**Point defects in crystals that contain gallium: maximum atomic spin moment and outward shift of the neighbours**

Here we look at 14 point defects in crystals that contain gallium. For each of them the table gives the maximum atomic spin moment and outward shift of the neighbours, calculated with PBEsol in VASP.

| crystal | crystal structure | defect | max. spin moment of an atom (μB) | mean outward shift of neighbours (Å) |
|---|---|---|---|---|
| Al3Ga4Sb7 | R3m | Al vacancy (site 3 of 3), cell of 41 atoms | 0.09 | -0.34 |
| GaAlP2 | P3m1 | Al vacancy, cell of 35 atoms | 0.18 | -0.15 |
| GaAlN2 | P-4m2 | N vacancy, cell of 31 atoms | 0.13 | -0.04 |
| Hf6Ga2Fe | P-62m | Fe-on-Hf antisite (13-fold site), cell of 27 atoms | 2.28 | -0.04 |
| CrGaO3 | R3c | Ga-on-Cr antisite, cell of 40 atoms | 2.82 | 0.00 |
| ScZnGaO4 | R3m | Zn vacancy, cell of 27 atoms | 0.40 | 0.17 |
| GaInO3 | R32 | Ga vacancy, cell of 39 atoms | 0.28 | 0.18 |
| GaN | wurtzite | Ga vacancy, cell of 35 atoms | 0.44 | 0.18 |
| AlGa5N6 | P31m | Ga vacancy (site 1 of 2), cell of 35 atoms | 0.44 | 0.20 |
| AlGaO3 | R3m | Ga vacancy (6-fold site), cell of 39 atoms | 0.39 | 0.21 |
| GaAl3N4 | P3m1 | Al vacancy (site 1 of 3), +3% biaxial strain in the (0001) plane, cell of 31 atoms | 0.40 | 0.23 |
| Al3GaB2N6 | Cm | N vacancy (site 6 of 6), cell of 35 atoms | 0.19 | 0.25 |
| AlGaIn2O6 | P-6m2 | In vacancy, cell of 29 atoms | 0.30 | 0.25 |
| GaInN2 | Pmc2_1 | Ga vacancy, cell of 31 atoms | 0.43 | 0.25 |

No clear connection between the maximum atomic spin moment and the outward shift of the neighbours can be seen among the crystals listed. On average, the maximum atomic spin moment is 0.27 μB for the 8 crystals that contain aluminium and 1.11 μB for the rest. Among the crystals in the table, the Ga-on-Cr antisite in CrGaO3 has the largest maximum atomic spin moment (2.82 μB), and the Al vacancy in Al3Ga4Sb7 has the smallest maximum atomic spin moment (0.09 μB).